Calculated values (mTASK, VASP) of the maximum atomic spin moment and maximum gap near the Fermi level are tabulated for 10 point defects in crystals that contain oxygen. The crystal structures had been relaxed beforehand with r2SCAN.

```
crystal     crystal structure                      defect  max. spin moment of an atom (μB)  max. gap near the Fermi level (eV)
MgO2                     Pa-3                     6.25% B                             0.128                                3.04
Ag3SeNO3                  R3c  Bi-doped, cell of 32 atoms                             0.152                                0.80
Mg3ZnGe2O8               R-3m  Sb-doped, cell of 28 atoms                             0.215                                1.81
GaAgO2                   R-3m  Pb-doped, cell of 28 atoms                             0.217                                1.68
YVO4                   I4_1/a  Hf-doped, cell of 24 atoms                             0.217                                3.35
Sr3AlO4F               I4/mcm  Ge-doped, cell of 36 atoms                             0.256                                4.39
In2O3                    R-3c                      25% Li                             0.420                                3.34
MgO                 rock salt  Au-doped, cell of 32 atoms                             0.519                                2.64
ZrO2                   Pca2_1                      25% Cd                             0.562                                3.80
WO3                    P6/mmm  Mn-doped, cell of 24 atoms                             3.080                                0.78
```

The largest maximum atomic spin moment in the table is found for Mn-doped WO3 (3.080 μB), the smallest for MgO2 with 6.25% B (0.128 μB). No clear relation between the maximum gap near the Fermi level and the maximum atomic spin moment is seen in this table.